## Crystals of space group R3m that contain phosphorus, elastic constant C11, elastic constant C44, density and mean nearest-neighbour distance

I ran PET-OMat-S calculations in UPET 0.3.1 for 18 crystals of space group R3m that contain phosphorus, and the table collects their elastic constant C11, elastic constant C44, density and mean nearest-neighbour distance.

```
crystal,C11 (GPa),C44 (GPa),density (g/cm³),mean nearest-neighbour distance (Å)
InHgPSe,78.36,19.08,6.226,2.57
Ga4InSb4P,79.51,23.47,5.142,2.65
In7As5P2,92.48,23.74,5.122,2.64
Ga4InSb3P2,95.27,26.12,4.976,2.53
AlIn4As3P2,97.77,25.81,4.740,2.57
Al2In5As3P4,103.57,27.28,4.453,2.54
Ga2In3P5,115.08,31.77,4.383,2.47
Al2Ga3As4P,126.47,35.95,4.266,2.45
GaIn2As2P5,94.10,27.83,4.188,2.43
ZnSiAsP,99.00,36.03,3.940,2.35
Y2ZnP2Br2,61.22,10.17,3.927,2.58
Al2Ga2In3P7,123.76,33.60,3.862,2.42
Al3Ga2As2P3,138.89,39.06,3.505,2.41
Al2SbP,104.67,27.12,3.395,2.47
Al5Sb2P3,110.47,30.56,3.221,2.44
Al2AsP,138.36,37.87,2.994,2.41
Al5As2P3,141.32,38.32,2.864,2.40
Al5AsP4,147.71,40.23,2.591,2.39
```

Elastic constant C44 ranges from 10.17 GPa for Y2ZnP2Br2 up to 40.23 GPa for Al5AsP4. Sorting by elastic constant C11 puts the crystals roughly, but not exactly, in order of rising elastic constant C44. Ga2In3P5 does not fit the trend. Compared with ZnSiAsP, its elastic constant C11 is higher (115.08 GPa against 99.00 GPa), while its elastic constant C44 is lower (31.77 GPa against 36.03 GPa). Averaged over the 10 crystals that contain aluminium, the elastic constant C44 is 33.58 GPa, against 24.78 GPa for the rest.